## Table of surface energy, minimum direct gap, electron affinity and ionisation energy: films that contain oxygen

Below are surface energy, minimum direct gap, electron affinity and ionisation energy for 16 films that contain oxygen. The values come from PBEsol calculations run in VASP.

\begin{tabular}{lrrrrrr}
\hline
crystal & crystal structure & film & surface energy (J/m²) & minimum direct gap (eV) & electron affinity (eV) & ionisation energy (eV) \\
\hline
GeSnO4(001) & I4\_1/a & 8.0 Å & 0.801 & 1.36 & 6.62 & 7.865 \\
GaInO3(100) & C2/m & 19.0 Å & 0.503 & 1.77 & 4.97 & 6.692 \\
Ge2N2O(010) & Cc & 8.1 Å & 1.493 & 1.83 & 4.79 & 6.578 \\
InHO2(100) & Pmn2\_1 & 8.2 Å & 1.324 & 1.52 & 4.75 & 6.262 \\
Ti2O3(100) & Pnma & 3.9 Å & 1.232 & 0.47 & 4.13 & 4.494 \\
HfO2(001) & Pbca & 10.1 Å & 1.840 & 3.41 & 3.95 & 7.238 \\
AlAgO2(10-10) & P6\_3/mmc & 5.0 Å & 0.937 & 2.56 & 3.94 & 5.165 \\
Al2O3(11-20) & R-3 & 7.2 Å & 1.872 & 3.57 & 3.72 & 7.288 \\
ScInO3(11-20) & R3m & 3.4 Å & 1.058 & 2.14 & 3.60 & 5.739 \\
LiNbO3(001) & C2/c & 14.7 Å & 2.289 & 2.76 & 3.50 & 6.258 \\
ZrO2(001) & I4\_1/amd & 10.7 Å & 1.215 & 3.29 & 2.83 & 5.987 \\
Y2O3(0001) & P-3m1 & 17.7 Å & 0.864 & 4.26 & 2.13 & 6.365 \\
Sc2SnO5(001) & Cmcm & 5.2 Å & 1.484 & 3.20 & 1.91 & 4.817 \\
LaAgO2(11-20) & R-3m & 7.6 Å & 0.709 & 2.80 & 1.74 & 4.267 \\
CaHfO2F2(11-20) & R3m & 7.4 Å & 0.808 & 4.21 & 1.49 & 5.695 \\
LaYO3(11-20) & P3m1 & 5.7 Å & 1.276 & 2.84 & 1.32 & 3.889 \\
\hline
\end{tabular}

GeSnO4(001) has the highest ionisation energy in the table, 7.865 eV. LaYO3(11-20) has the lowest, 3.889 eV. The table shows a tendency: a larger electron affinity goes mostly with a higher ionisation energy.

Against the trend, Ti2O3(100) has a larger electron affinity than Y2O3(0001), 4.13 eV against 2.13 eV, and an ionisation energy that is lower, 4.494 eV against 6.365 eV. Similar electron affinity does not mean similar ionisation energy. For HfO2(001) and AlAgO2(10-10), the electron affinity is 3.95 eV and 3.94 eV, the ionisation energy 7.238 eV and 5.165 eV.